Calculations with PBEsol in Quantum ESPRESSO supply the densities of states near the Fermi level of the 11 crystals that contain cobalt gathered in the following table. The structures used here had been relaxed beforehand with PBE. The mean atomic mass is given by the chemical formula alone and was not calculated.

| crystal | structure | DOS within 0.2 eV of the Fermi level (states/eV per atom) | mean atomic mass (u) |
|---|---|---|---|
| FeCoNi2B4 | Pm | 0.4 | 34 |
| CoRuSi4 | P4/mmm | 0.4 | 45 |
| La2CoO4 | I4/mmm | 0.5 | 57 |
| Fe2CoNi | P4/mmm | 1.3 | 57 |
| NbAlCoNi | P4mm | 0.7 | 59 |
| CoCu | P-3m1 | 0.5 | 61 |
| Co2Ge | P6_3/mmc | 1.1 | 63 |
| CoNiGe2 | Pmn2_1 | 0.4 | 66 |
| Fe2Co3Ag3 | P4mm | 0.8 | 77 |
| CoNiIr2Si4 | Pm | 0.3 | 77 |
| Ta3Co3RuGe | R3 | 0.9 | 112 |

Within this set, knowing the mean atomic mass gives no clear indication of the density of states near the Fermi level.